## Band gap and volume per atom for a set of crystals that contain magnesium

Listed: band gap and volume per atom of 11 crystals that contain magnesium, computed with r2SCAN in the unnamed code. The mean atomic mass is given by the chemical formula alone and was not calculated.

| crystal | band gap (eV) | mean atomic mass (u) | volume per atom (Å³) |
|---|---|---|---|
| MgZnO2 (C2/c) | 2.97 | 30.4 | 9.51 |
| MgZrO3 (P4mm) | 2.89 | 32.7 | 14.17 |
| Mg2CdSe3 (Cc) | 2.47 | 66.3 | 27.09 |
| MgZn3C4N8 (R-3m) | 2.46 | 23.8 | 10.66 |
| Mg3P2 (Ia-3) | 1.97 | 27.0 | 21.65 |
| MgCd2Te3 (Imm2) | 1.75 | 105.3 | 34.75 |
| NaMgSb (P4/nmm) | 1.50 | 56.4 | 27.42 |
| MgHgTe2 (P-4m2) | 1.00 | 120.0 | 34.62 |
| Mg2CdHg3O6 (R3) | 0.00 | 71.6 | 15.17 |
| MgZnSi (half-Heusler) | 0.00 | 39.3 | 18.56 |
| MgNi3O4 (Pm-3n) | 0.00 | 33.0 | 9.19 |

MgCd2Te3 has the largest volume per atom in the table, at 34.75 Å³. MgNi3O4 has the smallest, at 9.19 Å³. A higher mean atomic mass mostly goes with a larger volume per atom here. The trend is not followed by MgNi3O4 and Mg3P2. The mean atomic mass of MgNi3O4 is higher (33.0 u, against 27.0 u for Mg3P2), while the volume per atom of MgNi3O4, at 9.19 Å³, is smaller than the 21.65 Å³ of Mg3P2. The mean volume per atom is 12.01 Å³ for the 4 crystals that contain oxygen and 24.96 Å³ for all others.